The gap between filled and empty levels and maximum atomic spin moment below were calculated for 9 point defects in crystals that contain scandium with LDA, using CP2K. Structural relaxation used a different method, r2SCAN.

| crystal | crystal structure | defect | gap between filled and empty levels (eV) | max. spin moment of an atom (μB) |
|---|---|---|---|---|
| Sc2GaInO6 | R3 | Pb-doped, cell of 40 atoms | 0.14 | 0.39 |
| ScAlN2 | Pna2_1 | Al vacancy, cell of 31 atoms | 0.17 | 0.67 |
| Sc4AlInN6 | C2/m | F interstitial, cell of 49 atoms | 0.20 | 0.59 |
| ScAl2GaN4 | Pm | Zn-doped, cell of 32 atoms | 0.00 | 0.22 |
| ScAl2N3 | Cm | F interstitial, cell of 37 atoms | 0.30 | 0.54 |
| La3ScO6 | Amm2 | 16.7% F | 0.00 | 0.34 |
| Sc2AlGaN4 | I-4 | Al vacancy, cell of 31 atoms | 0.00 | 0.25 |
| YScAlInN4 | Cm | C-doped, cell of 32 atoms | 0.04 | 0.47 |
| Sc3InO6 | Cm | 11.1% Zn | 0.00 | 0.22 |

Crystals with a larger gap between filled and empty levels mostly have a larger maximum atomic spin moment as well. Compare the F interstitial in ScAl2N3 with the Al vacancy in ScAlN2. With 0.30 eV, the F interstitial in ScAl2N3 has the larger gap between filled and empty levels (against 0.17 eV), yet its maximum atomic spin moment of 0.54 μB is smaller than the 0.67 μB of the Al vacancy in ScAlN2.